The following table gives defect formation energy and maximum shift of a host atom for each of 11 point defects in crystals that contain ruthenium, as calculated at the SevenNet-l3i5 level in SevenNet 0.13.0.

```
crystal	crystal structure	defect	defect formation energy (eV)	max. shift of a host atom (Å)
RuO2	P4_2/mnm	H interstitial, cell of 25 atoms	-0.27	0.288
Ru4Pb4O13	F-43m	Pb vacancy, cell of 41 atoms	2.11	0.264
Sr2TiRuO6	I4/m	O vacancy (site 2 of 2), cell of 29 atoms	3.70	0.189
IrRuO4	Cmmm	O vacancy (next to 2 Ir and 1 Ru), −1.5% biaxial strain in the (100) plane, cell of 23 atoms	3.11	0.147
Ru	fcc	C interstitial, cell of 28 atoms	1.03	0.114
AlRu	CsCl type	Al vacancy, cell of 31 atoms	3.22	0.106
Al6CuRu5	Cmmm	Ru vacancy (site 2 of 3), cell of 23 atoms	1.10	0.099
Al5NiPt2Ru2	P4mm	Al vacancy (next to 6 Al, 4 Pt and 4 Ru), cell of 39 atoms	2.85	0.089
CoRuSi2	P2_1	Co vacancy, cell of 31 atoms	0.96	0.076
MgRuSn4	I4/mcm	Ru vacancy, cell of 23 atoms	1.39	0.063
Ir6Ru	C2/m	Ir vacancy (next to 11 Ir and 1 Ru), cell of 27 atoms	1.16	0.045
```

At the upper end of the maximum shift of a host atom column stands the H interstitial in RuO2 with 0.288 Å. At the lower end stands the Ir vacancy in Ir6Ru with 0.045 Å. Comparing the defect formation energy with the maximum shift of a host atom across the table reveals no consistent pattern. Averaged over the 4 crystals that contain oxygen, the maximum shift of a host atom is 0.222 Å. For the remaining crystals the average is 0.085 Å.

Defect energies here refer to neutral defects and to exchange of atoms with the pure elements.